The table holds the mean nearest-neighbour distance and minimum direct gap of 8 films that contain tellurium. All values are my own calculations with PBEsol+D3, run in SIESTA.

| crystal | crystal structure | film | mean nearest-neighbour distance (Å) | minimum direct gap (eV) |
|---|---|---|---|---|
| Zn2TeSe(10-10) | – | 7 Å, Se at the surface | 2.4588 | 2.1 |
| Zn3Te2Se(11-20) | P3m1 | 6.4 Å | 2.5225 | 2.0 |
| ZnTe(10-10) | – | 7 Å, Te at the surface | 2.5812 | 1.9 |
| CdTe(11-20) | wurtzite | 9.2 Å | 2.7661 | 1.9 |
| HgCdTe2(100) | Pmn2_1 | 9.2 Å | 2.7670 | 1.5 |
| ZnHg2Te3(010) | Imm2 | 6.9 Å | 2.7054 | 1.3 |
| Hg5TeSe4(100) | I-4m2 | 8.8 Å | 2.6308 | 0.8 |
| HgTe(10-10) | wurtzite | 16.0 Å | 2.7770 | 0.7 |

In this set the mean nearest-neighbour distance is smallest for Zn2TeSe(10-10) (2.4588 Å) and largest for HgTe(10-10) (2.7770 Å). As a rule, a larger minimum direct gap goes with a smaller mean nearest-neighbour distance in this table. An exception I find is CdTe(11-20), whose minimum direct gap (1.9 eV) is larger than that of Hg5TeSe4(100) (0.8 eV) while its mean nearest-neighbour distance (2.7661 Å) is larger than that of Hg5TeSe4(100) (2.6308 Å).